### Table of computed densities for crystals of two elements

We compute the densities of 7 crystals of two elements with PBE+D3, using Quantum ESPRESSO, and collect the results in the table below. Unlike the other columns, the mean atomic mass is not a calculated result. It follows from the formula alone.

```
crystal    structure  density (g/cm³)  mean atomic mass (u)
InAs     zinc blende              5.5                  94.9
Au3As     Cu3Au type             15.7                 166.5
AlP      zinc blende              2.3                  29.0
ZnO         P4_2/mnm              5.3                  40.7
SnO2          rutile              6.7                  50.2
InN        rock salt              8.4                  64.4
Al2O3           R-3c              3.9                  20.4
```

- A higher density mostly goes with a higher mean atomic mass in this set.
- One exception is SnO2: its density is higher than that of InAs (6.7 g/cm³ against 5.5 g/cm³), yet its mean atomic mass is lower (50.2 u against 94.9 u).
- InAs contains heavier atoms than SnO2 yet has the lower density. The reason is the space each atom occupies, 28.724 Å³ for InAs against 12.497 Å³ for SnO2, because density is the mean atomic mass divided by this volume.
- The density ranges from 2.3 g/cm³ for AlP to 15.7 g/cm³ for Au3As.